## Table of crystals of space group Immm with their mean nearest-neighbour distance, shear modulus, formation energy and maximum zone-centre phonon frequency without LO shift

Calculations with SevenNet-0, run in SevenNet 0.13.0, provide the mean nearest-neighbour distance, shear modulus, formation energy and maximum zone-centre phonon frequency without LO shift of the 19 crystals of space group Immm in the table below.

| crystal | mean nearest-neighbour distance (Å) | shear modulus (GPa) | formation energy (eV/atom) | max. phonon at Γ, no LO shift (cm⁻¹) |
|---|---|---|---|---|
| Ti5CN4 | 2.13 | 153.25 | -1.635 | 594.10 |
| HfSi2SnO8 | 1.85 | 124.61 | -2.491 | 871.25 |
| ZrSi2SnO8 | 1.85 | 117.47 | -2.421 | 856.89 |
| Sc4GaN5 | 2.20 | 113.48 | -1.590 | 666.97 |
| Sc4AlN5 | 2.17 | 112.87 | -1.772 | 690.81 |
| Zr4TiN5 | 2.25 | 104.01 | -1.699 | 503.71 |
| YSc4N5 | 2.25 | 103.69 | -1.884 | 632.81 |
| SiGe2SnO8 | 1.87 | 103.34 | -1.837 | 818.34 |
| Lu2YN3 | 2.38 | 102.94 | -1.855 | 480.79 |
| YSc2Ga2N5 | 2.19 | 98.32 | -1.123 | 666.74 |
| Sc4InN5 | 2.25 | 97.33 | -1.520 | 591.36 |
| ZrHf3O8 | 2.10 | 90.13 | -3.510 | 733.62 |
| Y3In2N5 | 2.41 | 78.75 | -0.962 | 506.24 |
| VW3Si8 | 2.59 | 67.86 | -0.422 | 366.51 |
| ZrNb2O6 | 2.17 | 64.32 | -2.635 | 520.83 |
| Mn5CoSi6 | 2.29 | 61.49 | -0.319 | 507.07 |
| W2MoSi6 | 2.61 | 61.08 | -0.468 | 347.73 |
| Fe2NiCu2 | 2.46 | 44.84 | 0.062 | 222.07 |
| Na3Ag2F5 | 2.37 | 14.76 | -2.002 | 266.33 |

As a rule, the shear modulus is higher where the maximum zone-centre phonon frequency without LO shift is higher. SiGe2SnO8 runs against this tendency: its maximum zone-centre phonon frequency without LO shift is higher than that of Ti5CN4 (818.34 cm⁻¹ against 594.10 cm⁻¹), yet its shear modulus is lower (103.34 GPa against 153.25 GPa).